Calculated elastic constant C44, elastic constant C12 and Debye temperature of crystals of three elements

For 12 crystals of three elements, the elastic constant C44, elastic constant C12 and Debye temperature were calculated with r2SCAN, using the unnamed plane-wave code. The values are collected below.

```
crystal                    C44 (GPa)  C12 (GPa)  elastic Debye temperature (K)
TaMo3N4 (P-6m2)                249.7        197                          715.7
CaSiO3 (cubic perovskite)      228.6        170                         1001.2
HfNbC2 (I4_1/amd)              188.9        112                          650.5
TaAgO3 (Fd-3m)                  80.3        106                          406.9
Hf2SiC (P4/mmm)                 80.3        123                          418.0
Ti2InGe (P6_3/mmc)              78.7         59                          348.6
ThRu2Ge2 (I4/mmm)               76.6        144                          342.6
RuPbO3 (cubic perovskite)       68.2        110                          427.6
TaNbMo2 (Heusler)               58.3        152                          342.1
ZrNbSi (P3m1)                   57.8         77                          328.1
Al2AsP (P3m1)                   38.2         56                          464.3
MgCdTe2 (P-3m1)                  5.6         42                          161.4
```

Sorting by elastic constant C44 roughly sorts by elastic constant C12 as well, in the same direction. One case against the tendency: TaAgO3 has an elastic constant C44 of 80.3 GPa and TaNbMo2 one of 58.3 GPa, but the elastic constant C12 of TaAgO3 (106 GPa) is lower than that of TaNbMo2 (152 GPa). The elastic constant C12 is highest for TaMo3N4 (197 GPa) and lowest for MgCdTe2 (42 GPa).